# Crystals of space group Fm-3m: band gap, volume per atom and density

None of the values in this table are measured. The band gap, volume per atom and density of these 12 crystals of space group Fm-3m come from r2SCAN calculations carried out in GPAW 26.7.0. One column is not a result of the calculations at all: the mean atomic mass is given by the formula.

| crystal | mean atomic mass (u) | band gap (eV) | volume per atom (Å³) | density (g/cm³) |
|---|---|---|---|---|
| Na2LiInF6 | 28 | 5.94 | 12.98 | 3.6 |
| Na3InF6 | 30 | 5.70 | 14.95 | 3.3 |
| Ba2NbInO6 | 58 | 4.07 | 14.35 | 6.7 |
| LiScAg2Cl6 | 48 | 2.20 | 22.95 | 3.5 |
| K2PtCl6 | 54 | 2.02 | 25.68 | 3.5 |
| Cs2InAgCl6 | 70 | 1.56 | 29.06 | 4.0 |
| Mg2ZrPbO6 | 44 | 1.43 | 13.87 | 5.3 |
| Ba2MnMoO6 | 52 | 0.24 | 13.81 | 6.3 |
| TaFe3 | 87 | 0.00 | 13.07 | 11.1 |
| Rh7W | 113 | 0.00 | 14.10 | 13.3 |
| Ba2HfNbO6 | 64 | 0.00 | 14.20 | 7.5 |
| Li3Pb | 57 | 0.00 | 18.64 | 5.1 |

You will see that density and mean atomic mass tend to rise together: where the density is higher, the mean atomic mass is mostly higher as well. A counterexample is Mg2ZrPbO6, which has a higher density than K2PtCl6 (5.3 g/cm³ against 3.5 g/cm³) and still a mean atomic mass that is lower (44 u against 54 u).

The comparison of K2PtCl6 and Mg2ZrPbO6 shows that mass alone does not set the density. K2PtCl6 has the heavier atoms, yet its volume per atom of 25.68 Å³ exceeds the 13.87 Å³ of Mg2ZrPbO6 by enough to make K2PtCl6 the less dense crystal. Of all the crystals listed, Rh7W has the highest density (13.3 g/cm³) and Na3InF6 the lowest (3.3 g/cm³). It helps to group the crystals. Those that contain chlorine, 3 in all, have a mean density of 3.7 g/cm³, while the others come to 6.9 g/cm³.